This table holds 11 crystals of three elements. The formation energy, mean nearest-neighbour distance, effective hole mass and density shown for each were calculated with r2SCAN in the unnamed code.

```
crystal   structure  formation energy (eV/atom)  mean nearest-neighbour distance (Å)  hole mass (mₑ)  density (g/cm³)
NbAsO4          P-1                       -2.20                                1.811            1.99            4.650
BaSr3O8        Immm                       -2.07                                1.860            2.57            4.990
Hf3Ge3N8         Cc                       -0.89                                1.890            1.70            7.056
Ga3AlN4        P3m1                       -0.89                                1.923            0.57            5.447
B6SbP5         P31m                       -0.29                                1.986            0.35            3.757
Ga3In2N5      I-4m2                       -0.37                                2.002            0.24            6.527
TaZn2N3        C2/m                       -0.49                                2.121            0.53            9.367
Zn3BeS4       P-43m                       -1.04                                2.213            0.48            3.806
Cu5BrCl4     I4/mmm                       -0.38                                2.474            0.86            5.255
Al4Sb3As       Amm2                       -0.33                                2.576            0.22            4.101
Cd2PbSe3       P3m1                       -0.64                                2.702            1.00            5.775
```

A larger effective hole mass tends to come with a lower formation energy here, although the pattern is not strict. Among the exceptions I count Cu5BrCl4 and Zn3BeS4. Here the crystal with the larger effective hole mass, Cu5BrCl4 (0.86 mₑ against 0.48 mₑ), has the higher formation energy (-0.38 eV/atom against -1.04 eV/atom).